## Films with (110) faces with their computed work function and density of states near the Fermi level

This entry collects 12 films with (110) faces. For each one, the work function and density of states near the Fermi level were calculated with PBE, and the runs were done in GPAW 26.7.0. Structures were relaxed with PBEsol first, and the properties were then calculated on those fixed structures with a different method.

```
crystal       crystal structure                     film  work function (eV)  DOS within 0.2 eV of the Fermi level (states/eV per atom)
HfTaC2(110)              P4/mmm                    4.5 Å                 3.1                                                       0.29
LiMg2Pt(110)            Heusler                   11.3 Å                 3.8                                                       0.39
In6Sn(110)                 C2/m                    9.7 Å                 3.9                                                       0.41
Al2CuAg(110)               P4mm                    9.9 Å                 4.4                                                       0.43
NbC(110)                      –  13 Å, Nb at the surface                 3.9                                                       0.45
LiAl2Rh(110)            Heusler                    6.4 Å                 4.2                                                       0.47
Al(110)                     fcc                    9.9 Å                 4.0                                                       0.51
ZnGaNi2(110)             P4/mmm                   10.1 Å                 4.7                                                       0.56
W(110)                      bcc                   13.4 Å                 4.8                                                       0.61
Ti2AlMo(110)            Heusler                   11.1 Å                 4.4                                                       0.97
TaNb3(110)                Fm-3m                    4.6 Å                 4.4                                                       1.35
Rh(110)                     fcc                    8.0 Å                 4.5                                                       1.62
```

By and large, the work function and the density of states near the Fermi level rise together here: where the work function is larger, the density of states near the Fermi level is usually higher too. Al2CuAg(110) runs against this trend. Its work function is larger than that of Al(110) (4.4 eV against 4.0 eV), yet its density of states near the Fermi level is lower (0.43 states/eV per atom against 0.51 states/eV per atom).